### A computational survey of volume per atom and density in crystals of space group I4_1/amd

The volume per atom and density of 19 crystals of space group I4_1/amd were determined by PBE calculations in VASP 6.6.1 and are presented below. Unlike the other columns, the mean atomic mass is determined by the formula alone and not by the calculations.

| crystal | volume per atom (Å³) | mean atomic mass (u) | density (g/cm³) |
|---|---|---|---|
| Pb | 33.30 | 207 | 10.33 |
| YbBi | 29.82 | 191 | 10.64 |
| InTe2 | 30.66 | 123 | 6.68 |
| Sb | 29.47 | 122 | 6.86 |
| Ag | 19.72 | 108 | 9.08 |
| TaAs3 | 24.28 | 101 | 6.94 |
| La2O | 24.36 | 98 | 6.68 |
| As2Se | 22.08 | 76 | 5.74 |
| BBr2 | 20.10 | 57 | 4.70 |
| AlFe | 12.66 | 41 | 5.43 |
| SnH2 | 14.22 | 40 | 4.70 |
| K | 76.46 | 39 | 0.85 |
| Al2Co | 15.36 | 38 | 4.07 |
| Ti2C | 13.40 | 36 | 4.45 |
| CaGeH4 | 11.53 | 19 | 2.80 |
| Li2F | 9.60 | 11 | 1.90 |
| AlH2 | 10.61 | 10 | 1.51 |
| MgH2 | 11.43 | 9 | 1.27 |
| AlH3 | 9.93 | 8 | 1.25 |

The volume per atom ranges from 9.60 Å³ for Li2F to 76.46 Å³ for K. With some exceptions, the crystals with a larger volume per atom also show a higher mean atomic mass. One departure from the trend concerns K and Ag: the volume per atom of K is larger (76.46 Å³ versus 19.72 Å³), yet its mean atomic mass (39 u) is lower than that of Ag (108 u). The mean volume per atom is 11.54 Å³ for the 5 crystals that contain hydrogen and 25.80 Å³ for all others.